Using VASP 6.6.1, we computed the minimum direct gaps of 7 crystals of space group P-3m1 at the r2SCANh level. The results are listed in the table. All calculations were performed on structures that had previously been relaxed with r2SCAN. Unlike the other columns, the mean atomic mass does not result from the calculations and is obtained from the formula alone.

| crystal | mean atomic mass (u) | minimum direct gap (eV) |
|---|---|---|
| LaScAl2O6 | 33 | 5.10 |
| LaYAl2O6 | 38 | 5.25 |
| Sc2Ga3InN6 | 41 | 2.93 |
| LaLuAl2O6 | 46 | 5.24 |
| LaAl2BiO6 | 50 | 3.69 |
| Mg3Sb2 | 63 | 2.19 |
| SrCa2As2 | 64 | 2.72 |

A larger minimum direct gap is, for most of the crystals, accompanied by a lower mean atomic mass. This trend is not without exceptions. LaYAl2O6 has a larger minimum direct gap than LaScAl2O6 (5.25 eV against 5.10 eV), yet its mean atomic mass is higher (38 u against 33 u).